### Results for crystals of space group P312: lattice parameter a and effective electron mass

For 6 crystals of space group P312, the lattice parameter a and effective electron mass were calculated with SCAN+rVV10 using VASP and are given below. Unlike the other columns, the mean atomic mass comes directly from the formula, not from the calculations.

```
crystal   mean atomic mass (u)  a (Å)  electron mass (mₑ)
SrMnSO6                   30.1  4.750               1.297
GaBiSO6                   45.2  4.877               0.673
GaBiSeO6                  50.4  5.016               0.753
SrMnTeO6                  40.7  5.071               0.999
GaWBiO6                   62.1  5.158               0.705
GaBiTeO6                  55.8  5.164               0.494
```

The largest effective electron mass belongs to SrMnSO6 (1.297 mₑ), the smallest to GaBiTeO6 (0.494 mₑ). A larger effective electron mass mostly goes with a lower mean atomic mass. The trend does not hold for GaBiSeO6 and GaBiSO6. Although the effective electron mass of GaBiSeO6 is larger (0.753 mₑ versus 0.673 mₑ), its mean atomic mass, 50.4 u, is higher than that of GaBiSO6, 45.2 u. The effective electron mass shows no steady trend as one element descends its group: GaBiSO6 0.673 mₑ, GaBiSeO6 0.753 mₑ, GaBiTeO6 0.494 mₑ.